The maximum zone-centre phonon frequency without LO shift and band gap of 11 crystals that contain gallium are given in the table below. None of these values is measured: each was calculated with RPBE in VASP.

```json
[
  {"crystal": "GaAgSi (half-Heusler)", "max. phonon at Γ, no LO shift (cm⁻¹)": 197.36, "band gap (eV)": 0.00},
  {"crystal": "GaSb (zinc blende)", "max. phonon at Γ, no LO shift (cm⁻¹)": 202.94, "band gap (eV)": 0.00},
  {"crystal": "GaAuSi (half-Heusler)", "max. phonon at Γ, no LO shift (cm⁻¹)": 179.17, "band gap (eV)": 0.00},
  {"crystal": "LiGa2 (fluorite)", "max. phonon at Γ, no LO shift (cm⁻¹)": 379.65, "band gap (eV)": 0.00},
  {"crystal": "Ga2Au (antifluorite)", "max. phonon at Γ, no LO shift (cm⁻¹)": 127.27, "band gap (eV)": 0.00},
  {"crystal": "Ga2Pt (antifluorite)", "max. phonon at Γ, no LO shift (cm⁻¹)": 155.05, "band gap (eV)": 0.00},
  {"crystal": "VGaC2 (P6_3mc)", "max. phonon at Γ, no LO shift (cm⁻¹)": 803.24, "band gap (eV)": 0.43},
  {"crystal": "TaGaC2 (P6_3mc)", "max. phonon at Γ, no LO shift (cm⁻¹)": 774.91, "band gap (eV)": 0.66},
  {"crystal": "GaAlAs2 (P-4m2)", "max. phonon at Γ, no LO shift (cm⁻¹)": 351.56, "band gap (eV)": 0.80},
  {"crystal": "GaN (NiAs type)", "max. phonon at Γ, no LO shift (cm⁻¹)": 558.60, "band gap (eV)": 0.99},
  {"crystal": "GaN (wurtzite)", "max. phonon at Γ, no LO shift (cm⁻¹)": 638.34, "band gap (eV)": 1.62}
]
```

Broadly speaking, the maximum zone-centre phonon frequency without LO shift and the band gap rise together, though there are some exceptions. One exception concerns VGaC2 and GaN (NiAs type). The maximum zone-centre phonon frequency without LO shift is higher for VGaC2 (803.24 cm⁻¹) than for GaN (NiAs type) (558.60 cm⁻¹), while the band gap of VGaC2, at 0.43 eV, is smaller than that of GaN (NiAs type), at 0.99 eV. VGaC2 comes out with the highest maximum zone-centre phonon frequency without LO shift in the table, 803.24 cm⁻¹, whilst Ga2Au has the lowest maximum zone-centre phonon frequency without LO shift, 127.27 cm⁻¹.